## Comparison of formation energy, density, band gap and volume per atom across crystals of space group Amm2 that contain selenium

The following values of formation energy, density, band gap and volume per atom were computed for 10 crystals of space group Amm2 that contain selenium. All calculations were performed with LDA in SIESTA.

```
crystal       formation energy (eV/atom)  density (g/cm³)  band gap (eV)  volume per atom (Å³)
HgSn2PbTe3Se                      -0.317             7.94          0.000                 28.93
HgSn3Te3Se                        -0.300             7.40          0.000                 28.58
Cd2SeS                            -0.443             6.39          0.000                 21.82
Sr2Zr2Te3Se3                      -1.341             5.53          0.000                 29.35
Zr2TeSe                           -1.168             7.64          0.000                 21.14
Cd2Pb2TeSeS2                      -0.406             6.29          0.570                 30.02
Zn2Cd2TeSeS2                      -0.551             5.35          0.684                 24.30
MgCd3Se2S2                        -0.812             4.86          1.188                 24.92
Mg7PbTe2Se6                       -1.002             3.99          1.853                 28.79
MgZn3Se2S2                        -0.921             4.38          1.864                 20.96
```

Averaged over the 3 crystals that contain magnesium, the band gap comes to 1.635 eV, against 0.179 eV for the crystals that do not. A tendency can be seen in the table: where the band gap is larger, the density is usually lower. If Cd2Pb2TeSeS2 is compared with Sr2Zr2Te3Se3, the tendency is seen to be reversed. The band gap of Cd2Pb2TeSeS2 (0.570 eV) is larger than that of Sr2Zr2Te3Se3 (0.000 eV), whereas its density (6.29 g/cm³) is higher than that of Sr2Zr2Te3Se3 (5.53 g/cm³).